**Computed values for crystals that contain oxygen: minimum direct gap, effective hole mass and effective electron mass**

Calculations with EV93 in VASP give the minimum direct gap, effective hole mass and effective electron mass of the 7 crystals that contain oxygen listed in the table below. Before these calculations were made, the structures were relaxed with r2SCAN, a different method. One column stands apart: the mean atomic mass is fixed by the formula and is not a result of the calculations.

| crystal | structure | mean atomic mass (u) | minimum direct gap (eV) | hole mass (mₑ) | electron mass (mₑ) |
|---|---|---|---|---|---|
| Ti2SiGeO8 | I-4m2 | 27.0 | 2.8 | 2.1 | 4.0 |
| TiRuO3 | R3c | 39.4 | 0.5 | 1.1 | 1.5 |
| CuAgBi2O4 | P-6m2 | 81.7 | 1.6 | 1.8 | 0.5 |
| Mg2GaIn3O8 | R-3m | 42.2 | 2.6 | 1.5 | 0.3 |
| InSb2BrO4 | P4/mmm | 62.8 | 2.1 | 0.8 | 0.3 |
| SiGeSn2O8 | I-4m2 | 38.8 | 2.1 | 2.9 | 0.2 |
| Ca4Bi2O | I4/mmm | 84.9 | 1.2 | 0.2 | 0.2 |

Of all the crystals in the table, SiGeSn2O8 has the largest effective hole mass, 2.9 mₑ, and Ca4Bi2O the smallest, 0.2 mₑ. As a broad tendency, the crystals with the higher mean atomic mass are those with the smaller effective hole mass, but the tendency admits exceptions. CuAgBi2O4 is an exception: its mean atomic mass is higher than that of TiRuO3 (81.7 u against 39.4 u), yet its effective hole mass is larger, 1.8 mₑ against 1.1 mₑ. For TiRuO3 the mean atomic mass is 39.4 u, for SiGeSn2O8 it is 38.8 u, hardly different. The effective hole mass of the two, 1.1 mₑ and 2.9 mₑ, differs clearly.